Calculated minimum direct gaps for crystals that contain magnesium

This file covers 11 crystals that contain magnesium. Their minimum direct gaps are results of calculations with PBE+D3(BJ) in VASP, not measured values. Structural relaxation was carried out separately, with PBE, before the properties were computed. Mean atomic masses are derived from the formulas and do not depend on the calculations.

| crystal | minimum direct gap (eV) | mean atomic mass (u) |
|---|---|---|
| Mg4ZnO5 (I4/m) | 3.6 | 24 |
| MgO (rock salt) | 4.4 | 20 |
| MgSiO3 (C2/c) | 4.6 | 20 |
| MgZnIn4O8 (F-43m) | 1.5 | 48 |
| MgAl2O4 (Imma) | 4.5 | 20 |
| Mg4CdO5 (I4/m) | 3.0 | 29 |
| MgZn2O3 (P6_3mc) | 1.3 | 34 |
| Mg3P2 (Ia-3) | 1.6 | 27 |
| CaMgSi2O6 (C2/c) | 5.0 | 22 |
| MgZn4S5 (R3m) | 2.2 | 45 |
| MgCdS2 (P3m1) | 1.9 | 50 |

As a tendency, the minimum direct gap is smaller for crystals whose mean atomic mass is higher. MgCdS2 and MgZn2O3 run against the tendency: with a mean atomic mass of 50 u against 34 u, MgCdS2 has the higher mean atomic mass, whereas its minimum direct gap, 1.9 eV against 1.3 eV, is larger. Another exception is found for CaMgSi2O6 and MgO. Of the two, CaMgSi2O6 has the higher mean atomic mass, at 22 u against 20 u, while its minimum direct gap (5.0 eV) is larger than that of MgO (4.4 eV). Separating the 8 crystals that contain oxygen from the others gives mean values of the minimum direct gap of 3.5 eV and 1.9 eV, respectively.